**Crystals of space group P3m1: calculated longitudinal speed of sound, elastic constant C11 and elastic constant C44**

The values in this table were calculated, not taken from elsewhere: longitudinal speed of sound, elastic constant C11 and elastic constant C44 for 14 crystals of space group P3m1, from r2SCAN runs in VASP. The mean atomic mass was derived from the formula rather than from the runs.

```
crystal	mean atomic mass (u)	longitudinal speed of sound (km/s)	C11 (GPa)	C44 (GPa)
Cd4TeS3	84	3.878	77.57	13.1
MgCdHgSe3	96	3.552	76.82	13.3
Cd4SeS3	78	4.027	81.21	14.2
Mg2HgSeS2	65	4.254	84.60	15.3
AlAgS2	50	5.395	136.83	21.7
In3SbAs2	103	3.928	90.06	22.9
In6SbAs5	99	4.027	94.33	23.8
AlGaInSb3	96	4.144	92.53	25.4
YGaN2	47	6.003	199.98	25.8
MgSnPbSe3	98	3.901	89.45	38.8
Si2Sn	58	5.899	140.59	43.4
Si5Pb	58	5.708	138.51	43.8
HfWSi	130	4.141	207.28	90.1
ScAlInN3	38	8.212	419.37	118.3
```

Crystals with a higher elastic constant C44 mostly had a higher elastic constant C11 as well. MgSnPbSe3 and AlAgS2 did not fit this. The elastic constant C44 of MgSnPbSe3 was higher (38.8 GPa against 21.7 GPa), but its elastic constant C11 was lower, 89.45 GPa against 136.83 GPa.

I found a further exception in Si5Pb compared with YGaN2. The elastic constant C44 of Si5Pb was higher (43.8 GPa vs. 25.8 GPa), but the elastic constant C11 of Si5Pb was lower (138.51 GPa vs. 199.98 GPa). Averaged over the 3 crystals that contain cadmium, the elastic constant C44 was 13.5 GPa. For the others the mean was 42.7 GPa. ScAlInN3 had the highest elastic constant C44 in the table (118.3 GPa), and Cd4TeS3 had the lowest elastic constant C44 (13.1 GPa).